**Comparing mean nearest-neighbour distance and surface energy in films with (0001) faces**

Here we look at 10 films with (0001) faces. For each one, the table gives the mean nearest-neighbour distance and surface energy, calculated with SevenNet-0 using SevenNet.

| crystal | crystal structure | film | mean nearest-neighbour distance (Å) | surface energy (J/m²) |
|---|---|---|---|---|
| Ru3Re(0001) | P6_3/mmc | 6.5 Å | 2.61 | 2.6 |
| Re(0001) | P6_3/mmc | 6.7 Å | 2.71 | 2.3 |
| Co2Ni(0001) | CdI2 type | 12.0 Å | 2.48 | 1.9 |
| Ge3N4(0001) | P6_3/m | 7.8 Å | 1.81 | 1.8 |
| CoNi2(0001) | CdI2 type | 12.0 Å | 2.46 | 1.6 |
| CrSi2(0001) | P6_422 | 10.6 Å | 2.43 | 1.5 |
| Cu(0001) | hcp | 10.3 Å | 2.56 | 1.3 |
| MgSiO3(0001) | R-3 | 18.3 Å | 1.83 | 1.0 |
| Ag(0001) | hcp | 4.7 Å | 2.94 | 0.8 |
| Y(0001) | hcp | 8.4 Å | 3.53 | 0.5 |

The crystal with the highest surface energy is Ru3Re(0001) (2.6 J/m²), and the one with the lowest surface energy is Y(0001) (0.5 J/m²). It is natural to ask whether the mean nearest-neighbour distance and the surface energy are linked. For the crystals in this table, there is no clear sign that they are. Ru3Re(0001) and Cu(0001) have nearly the same mean nearest-neighbour distance, 2.61 Å and 2.56 Å, but their surface energy differs clearly: 2.6 J/m² against 1.3 J/m².